What you see in the table are the degree of spin polarisation near the Fermi level and maximum atomic spin moment of 7 crystals of three elements, calculated with PBE using CP2K. These calculations use structures that were relaxed with a different method, rVV10.

\begin{tabular}{lrrr}
\hline
crystal & structure & degree of spin polarisation (\%) & max. spin moment of an atom (μB) \\
\hline
HfVS4 & C2/m & 92.7 & 1.4 \\
VSnS4 & C2/m & 65.1 & 1.2 \\
TiVTe4 & P2/m & 56.5 & 2.0 \\
ReTeSe & P-3m1 & 42.6 & 0.8 \\
ReSn2S6 & P-3m1 & 38.6 & 1.0 \\
ReMoS4 & P-6m2 & 31.6 & 0.5 \\
Re2TeS3 & P3m1 & 11.1 & 0.4 \\
\hline
\end{tabular}

Of all the crystals here, HfVS4 has the highest degree of spin polarisation near the Fermi level, at 92.7 %, and Re2TeS3 has the lowest, at 11.1 %. The maximum atomic spin moment and the degree of spin polarisation near the Fermi level mostly go up together here. Where the maximum atomic spin moment is larger, the degree of spin polarisation near the Fermi level is usually higher too. Not every pair fits. For TiVTe4 the maximum atomic spin moment is 2.0 μB and for HfVS4 it is 1.4 μB, so TiVTe4 is ahead there. Its degree of spin polarisation near the Fermi level, however, is lower: 56.5 % for TiVTe4, 92.7 % for HfVS4.